Calculated minimum direct gaps of crystals that contain niobium

Using FLEUR MaX-R8.1 at the LDA level, I obtained the minimum direct gaps for 11 crystals that contain niobium, as tabulated below. The geometries come from an earlier relaxation with PBEsol, not from the method used for the properties. I list the mean atomic mass for reference. It follows from the chemical formula rather than from the calculations.

```
crystal                    minimum direct gap (eV)  mean atomic mass (u)
NbFeSb (half-Heusler)                          1.2                  90.2
TaNbN2 (Imm2)                                  0.6                  75.5
TaNb3N4 (C2)                                   0.6                  64.5
CsNbS3 (Amm2)                                  1.6                  64.4
Cs2TaNbO6 (P4/mmm)                             1.3                  63.6
Ba2LaNbO6 (Fm-3m)                              3.1                  60.2
Ba2LaNbO6 (C2/m)                               3.2                  60.2
TaNbAg2O6 (R-3)                                1.5                  58.6
K2TaNbO6 (P4/mmm)                              1.9                  44.8
KNbO3 (P4mm)                                   2.4                  36.0
NaNbO3 (cubic perovskite)                      2.4                  32.8
```

- The mean minimum direct gap is 2.3 eV for the 7 crystals that contain oxygen and 1.0 eV for those that do not.
- Across the table, the minimum direct gap and the mean atomic mass broadly move in opposite directions.
- An exception is found for Ba2LaNbO6 (Fm-3m) and K2TaNbO6: the minimum direct gap of Ba2LaNbO6 (Fm-3m) is larger (3.1 eV against 1.9 eV), yet its mean atomic mass is higher (60.2 u against 44.8 u).

Calculations of this type leave open whether each crystal can be made. Several of them are known only on paper.